Crystals of space group P4/nmm, calculated volume per atom and density

Listed: 16 crystals of space group P4/nmm, with their volume per atom and density from PBEsol calculations in Quantum ESPRESSO. Mean atomic mass: taken from the formula, not from the calculations.

```
crystal,volume per atom (Å³),density (g/cm³),mean atomic mass (u)
IrRu,13.7,17.79,146.64
BaNiS2,20.7,5.21,65.04
TiPt,15.7,12.89,121.47
MoO3,14.0,4.27,35.99
MgCuAs,16.6,5.42,54.26
NaLiO,10.1,2.52,15.31
KPbSb,37.4,5.45,122.69
TaVO5,13.1,5.67,44.56
TiPdSi,15.2,6.64,60.79
Cu2Sb,15.7,8.76,82.95
Mn2Sb,15.7,8.16,77.21
TiNi,13.1,6.73,53.28
ZrCuSi2,15.1,5.80,52.73
MnFeAs,12.9,7.99,61.90
HfSiO,12.7,9.67,74.19
TiPd,15.3,8.36,77.14
```

In most cases, the crystal with the higher mean atomic mass also has the higher density. An exception: the mean atomic mass of KPbSb is higher than that of MnFeAs (122.69 u against 61.90 u), but its density is lower (5.45 g/cm³ against 7.99 g/cm³). KPbSb has the heavier atoms but is still the less dense of the two. The reason is that its atoms take up more room: 37.4 Å³ per atom against 12.9 Å³ for MnFeAs. Density is the mean atomic mass divided by the volume per atom, so the larger volume outweighs the heavier atoms. Likewise, BaNiS2 has a higher mean atomic mass than TiNi (65.04 u compared with 53.28 u), whereas its density is lower (5.21 g/cm³ compared with 6.73 g/cm³). Although the atoms of BaNiS2 are heavier than those of TiNi, BaNiS2 is less dense. Its volume per atom is 20.7 Å³, compared with 13.1 Å³ for TiNi, and this difference more than compensates for the greater mass. The density is highest for IrRu (17.79 g/cm³) and lowest for NaLiO (2.52 g/cm³). The density rises step by step along TiNi 6.73 g/cm³, TiPd 8.36 g/cm³, TiPt 12.89 g/cm³, where one element is replaced by the next in its group. TiPt and KPbSb: mean atomic mass 121.47 u and 122.69 u, density 12.89 g/cm³ and 5.45 g/cm³. Almost equal in the one, clearly apart in the other.